## Distance to the site's neighbours, substitution energy and change in volume per atom of point defects in crystals that contain selenium

The table lists the distance to the site's neighbours, substitution energy and change in volume per atom of 9 point defects in crystals that contain selenium, calculated with PBE+D3(BJ) in the unnamed code.

| crystal | crystal structure | defect | mean distance to neighbours (Å) | substitution energy (eV) | change in volume (%) |
|---|---|---|---|---|---|
| GaIn3Te2Se2 | P3m1 | Pb-doped, cell of 32 atoms | 2.9610 | 1.04 | 1.0 |
| Hf3TeSe4S | P3m1 | Sb-doped, cell of 36 atoms | 2.9544 | 1.24 | -0.5 |
| Hf2Se3S | P3m1 | I-doped, cell of 24 atoms | 2.9403 | 0.84 | 2.9 |
| GaIn7TeSe7 | P3m1 | Sb-doped, cell of 64 atoms | 2.7827 | 1.92 | 0.4 |
| Mo4Se3S5 | P3m1 | Sb-doped, cell of 36 atoms | 2.7450 | 2.32 | 1.0 |
| Cu2TeSe | Pmm2 | Ag-doped, cell of 32 atoms | 2.7220 | 0.32 | 1.2 |
| ZrTiSe2S2 | P3m1 | Br-doped, cell of 24 atoms | 2.6836 | -0.21 | 2.2 |
| Pt5Se8S2 | P-3m1 | Cl-doped, cell of 60 atoms | 2.5636 | 0.44 | 0.4 |
| TaMo3Se2S6 | Pm | Cl-doped, cell of 24 atoms | 2.4867 | -0.38 | 0.3 |

- As a tendency, the substitution energy increases with the distance to the site's neighbours.
- The tendency does not hold for Pb-doped GaIn3Te2Se2 and Sb-doped Mo4Se3S5. Although Pb-doped GaIn3Te2Se2 has a larger distance to the site's neighbours, 2.9610 Å against 2.7450 Å, its substitution energy of 1.04 eV is lower than the 2.32 eV of Sb-doped Mo4Se3S5.
- Sb-doped Mo4Se3S5 has the highest substitution energy in the set, 2.32 eV, while Cl-doped TaMo3Se2S6 has the lowest substitution energy, -0.38 eV.

The defects are neutral. For their energies, atoms are taken from or given to the pure elements.